I ran r2SCAN calculations in VASP 6.6.1 for 15 crystals that contain bromine, and the table gives the resulting Debye temperature, volume per atom, Young's modulus and band gap.

```
crystal                     elastic Debye temperature (K)  volume per atom (Å³)  Young's modulus (GPa)  band gap (eV)
ThBrN (P4/nmm)                                        220                  22.3                     69          2.999
Ca3AsBr3 (Pm-3m)                                      289                  29.8                     63          2.014
SrCa2AsBr3 (P4/mmm)                                   266                  31.6                     58          1.717
Sr2CaAsBr3 (P4/mmm)                                   248                  33.4                     54          1.796
RbBrO3 (R3m)                                          244                  17.9                     37          4.268
CsRbCd2Br6 (Fm-3m)                                    180                  33.8                     36          1.428
RbCdBr3 (cubic perovskite)                            180                  33.4                     34          1.450
Mg4AsBr3Cl2 (P-62m)                                   224                  26.4                     32          2.656
Cs2AgAsBr6 (Fm-3m)                                    166                  32.9                     31          0.983
Mg4AsBrCl4 (Amm2)                                     241                  25.4                     31          3.021
Cs2AgSbBr6 (Fm-3m)                                    151                  35.4                     27          1.105
Cs2AgBiBr6 (Fm-3m)                                    142                  36.5                     26          1.652
Cs2BrCl (Heusler)                                     148                  38.1                     24          5.551
KBr (rock salt)                                       179                  36.1                     22          5.068
K2ReBr6 (Fm-3m)                                       142                  31.7                     20          1.598
```

- With only one element replaced by the next one down its group, the Debye temperature went down each time (Cs2AgAsBr6 166 K, Cs2AgSbBr6 151 K, Cs2AgBiBr6 142 K).
- Crystals with a higher Young's modulus mostly had a higher Debye temperature as well.
- This did not hold for CsRbCd2Br6 compared with Mg4AsBrCl4. With a higher Young's modulus of 36 GPa against 31 GPa, CsRbCd2Br6 still had a lower Debye temperature, 180 K against 241 K.

These results said nothing about whether each crystal can actually be made. Some of them exist only on paper.